## Crystals that contain oxygen: band gaps

So far, 15 crystals that contain oxygen have been calculated with G0W0@PBE in VASP 6.6.1, and their band gaps are listed in the table. All structures come from an earlier relaxation with PBEsol. The mean atomic mass is not a calculated result but follows from the formula.

| crystal | structure | band gap (eV) | mean atomic mass (u) |
|---|---|---|---|
| ZrTiO4 | C2/m | 4.360 | 33.8 |
| MgZnO2 | Pmm2 | 3.949 | 30.4 |
| MgZnW2O8 | P2 | 4.696 | 48.8 |
| AlInO3 | Imma | 3.434 | 38.0 |
| Bi2SO2 | P-3m1 | 2.062 | 96.4 |
| ZrHfO4 | Cmmm | 5.321 | 55.6 |
| ScAuO2 | P6_3/mmc | 2.838 | 68.5 |
| KYSO | Pmm2 | 3.232 | 44.0 |
| HfTiGe2O6 | Fm-3m | 1.836 | 46.8 |
| YNbO4 | P2/c | 5.062 | 41.0 |
| ScAlO3 | R3c | 7.377 | 24.0 |
| SiGeO4 | Pmn2_1 | 5.384 | 27.5 |
| ZnSiO3 | C2/m | 5.131 | 28.3 |
| ScAl3O6 | P-3m1 | 6.488 | 22.2 |
| NaNO2 | Imm2 | 6.555 | 17.2 |

For band gap, the range runs from 1.836 eV for HfTiGe2O6 up to 7.377 eV for ScAlO3. In general, the band gap is smaller where the mean atomic mass is higher, with some exceptions. The trend does not hold for ZrHfO4 and MgZnO2. Although ZrHfO4 has the higher mean atomic mass (55.6 u against 30.4 u), its band gap is larger: 5.321 eV against 3.949 eV. On average, the band gap comes to 5.766 eV for the 3 crystals that contain aluminium, against 4.202 eV for the rest.